For 9 crystals of two elements I computed the formation energy, volume per atom, Fermi velocity and maximum zone-centre phonon frequency without LO shift with r2SCAN. The calculations were carried out in the unnamed code, and the table summarizes the results.

```
crystal     structure  formation energy (eV/atom)  volume per atom (Å³)  mean Fermi velocity (×10⁵ m/s)  max. phonon at Γ, no LO shift (cm⁻¹)
NiSn        NiAs type                      −0.209                16.999                           7.239                                   257
TaMo        CsCl type                      −0.197                16.618                           7.515                                   228
NbMo        CsCl type                      −0.135                16.678                           8.773                                   255
AuSn        NiAs type                      −0.131                23.001                          11.874                                   156
Pt3Rh      Cu3Au type                      −0.013                14.898                           3.584                                   203
WMo         CsCl type                      −0.008                15.759                           6.597                                   187
FeMo        CsCl type                       0.223                13.740                           4.461                                   200
CoCu        CsCl type                       0.306                11.160                           3.461                                   272
Cu2C     antifluorite                       0.863                10.020                           6.957                                   345
```

The formation energy and the volume per atom broadly run against each other in this table. A higher formation energy usually comes with a smaller volume per atom. An exception is AuSn: its formation energy of −0.131 eV/atom is higher than that of TaMo (−0.197 eV/atom), but its volume per atom is larger, 23.001 Å³ compared with 16.618 Å³. Of the crystals in the table, Cu2C has the highest formation energy, 0.863 eV/atom, and NiSn has the lowest, −0.209 eV/atom.